The table below lists the calculated volumes per atom of 11 crystals of three elements, obtained with PBE in VASP. Note on the columns: the mean atomic mass is derived from the formula, not from the calculations.

<table>
<tr><th>crystal</th><th>structure</th><th>volume per atom (Å³)</th><th>mean atomic mass (u)</th></tr>
<tr><td>Ag2AuSb</td><td>P3m1</td><td>20.4</td><td>134</td></tr>
<tr><td>Sm12Mn6Hg</td><td>Im-3</td><td>25.6</td><td>123</td></tr>
<tr><td>Co2PbSb</td><td>Amm2</td><td>18.0</td><td>112</td></tr>
<tr><td>ErIn3Co2</td><td>Cmcm</td><td>19.2</td><td>105</td></tr>
<tr><td>Cd3TeSe2</td><td>P-3m1</td><td>25.3</td><td>104</td></tr>
<tr><td>Er2Ga5Ni3</td><td>Ibam</td><td>16.4</td><td>86</td></tr>
<tr><td>Zn2TeSe</td><td>P-6m2</td><td>21.9</td><td>84</td></tr>
<tr><td>NiPdGe2</td><td>Pmc2_1</td><td>15.2</td><td>78</td></tr>
<tr><td>LuCo4B</td><td>P6/mmm</td><td>12.0</td><td>70</td></tr>
<tr><td>TaSbO5</td><td>Amm2</td><td>14.1</td><td>55</td></tr>
<tr><td>Mg4ZnO5</td><td>C2/m</td><td>9.7</td><td>24</td></tr>
</table>

There is a general trend for the volume per atom to be larger where the mean atomic mass is higher. Still, there are departures from the trend, such as Co2PbSb and Zn2TeSe. Here Co2PbSb has the higher mean atomic mass, at 112 u against 84 u, while its volume per atom is smaller, at 18.0 Å³ against 21.9 Å³.

Ag2AuSb and Cd3TeSe2 also go against the tendency. With 134 u, Ag2AuSb has the higher mean atomic mass of the two (Cd3TeSe2: 104 u), but its volume per atom of 20.4 Å³ is smaller than the 25.3 Å³ found for Cd3TeSe2. Of all entries, Sm12Mn6Hg shows the largest volume per atom, 25.6 Å³, and Mg4ZnO5 the smallest, 9.7 Å³.